Table of maximum gap near the Fermi level and change in volume per atom for point defects in crystals that contain aluminium

The table lists the maximum gap near the Fermi level and change in volume per atom of 12 point defects in crystals that contain aluminium, which we calculate with LDA in the unnamed code.

```
crystal	crystal structure	defect	max. gap near the Fermi level (eV)	change in volume (%)
AlGaCu2Se4	I-4	Sb-doped, cell of 32 atoms	0.366	1.46
AlGaInAs3	Cm	Sn-doped, cell of 36 atoms	0.382	1.88
GaAlAs2	Cm	Sn-doped, cell of 24 atoms	0.600	2.75
Al2Ga2As3P	R3m	Zn-doped, cell of 32 atoms	1.023	-0.28
Al2AsP	P3m1	Be-doped, cell of 48 atoms	1.092	-1.18
AlGa3P4	P-43m	Sn-doped, cell of 32 atoms	1.300	1.28
GaAlP2	R3m	14.3% Si	1.367	-1.03
AlGa2N3	P3m1	Sn-doped, cell of 48 atoms	2.240	2.00
ScAlGaInO6	R3	Cd-doped, cell of 40 atoms	2.793	3.01
Sr2TaAlO6	Fm-3m	16.7% S	3.570	26.94
AlGaO3	R3c	12.5% Si	3.919	0.77
Al2O3	R-3c	Ga-doped, cell of 40 atoms	6.021	0.83
```

Of all entries, Sr2TaAlO6 with 16.7% S shows the largest change in volume per atom (26.94 %) and Be-doped Al2AsP the smallest change in volume per atom (-1.18 %). Sorting by change in volume per atom leaves the maximum gap near the Fermi level without a clear pattern. Among the crystals that contain gallium, 9 in all, the mean change in volume per atom is 1.32 %. For the rest it is 8.86 %.